Computed formation energy and mean nearest-neighbour distance of selected crystals of space group R-3m that contain sulfur

We calculated the formation energy and mean nearest-neighbour distance of 8 crystals of space group R-3m that contain sulfur with PET-MAD-S 1.6+D3(BJ), using UPET 0.3.1. The table shows the results. The column for mean atomic mass follows from the formula of each crystal and does not depend on the calculations.

| crystal | formation energy (eV/atom) | mean nearest-neighbour distance (Å) | mean atomic mass (u) |
|---|---|---|---|
| NaScS2 | -2.135 | 2.65 | 33.0 |
| PdPt3S8 | -0.489 | 2.38 | 79.0 |
| KYS2 | -2.314 | 2.86 | 48.0 |
| KSbS2 | -0.886 | 2.88 | 56.2 |
| KBiS2 | -1.038 | 2.93 | 78.0 |
| GaS | -0.846 | 2.33 | 50.9 |
| Sb2S3 | -0.323 | 2.70 | 67.9 |
| KScS2 | -2.159 | 2.73 | 37.0 |

- Crystals with a higher mean atomic mass mostly have a higher formation energy as well.
- The tendency does not hold for KYS2 and NaScS2. Although the mean atomic mass of KYS2 is higher (48.0 u against 33.0 u), its formation energy is lower (-2.314 eV/atom against -2.135 eV/atom).
- The formation energy ranges from -2.314 eV/atom for KYS2 to -0.323 eV/atom for Sb2S3.